For 14 crystals of space group P4/mmm, the table lists degrees of spin polarisation near the Fermi level. These are calculated values, obtained with r2SCAN+rVV10 in VASP. Bear in mind that the structures were relaxed with a different method, PBEsol, before these runs. I worked out the mean atomic mass from each formula, so it isn't a product of the calculations.

| crystal | mean atomic mass (u) | degree of spin polarisation (%) |
|---|---|---|
| CaNdV2O5 | 40.7 | 84 |
| La2AlFeO6 | 45.7 | 54 |
| SrNdV2O5 | 46.0 | 83 |
| Nd2CrFeO6 | 49.2 | 81 |
| La2AlRuO6 | 50.2 | 87 |
| BaNdV2O5 | 51.5 | 79 |
| Sr2HfRuO6 | 55.1 | 100 |
| MnCo7 | 58.4 | 67 |
| Ti3Zn5 | 58.8 | 8 |
| Ba2CeCrS6 | 65.9 | 0 |
| FeNi5PdRe | 80.2 | 11 |
| Zn2CrAu | 94.9 | 25 |
| MnZn2Au | 95.7 | 28 |
| Zn2CoAu | 96.7 | 34 |

If you compare two crystals, the one with the higher degree of spin polarisation near the Fermi level usually has the lower mean atomic mass. There are exceptions, such as Sr2HfRuO6 compared with La2AlFeO6. The degree of spin polarisation near the Fermi level is higher for Sr2HfRuO6, at 100 % rather than 54 %, and yet the mean atomic mass is higher, at 55.1 u rather than 45.7 u.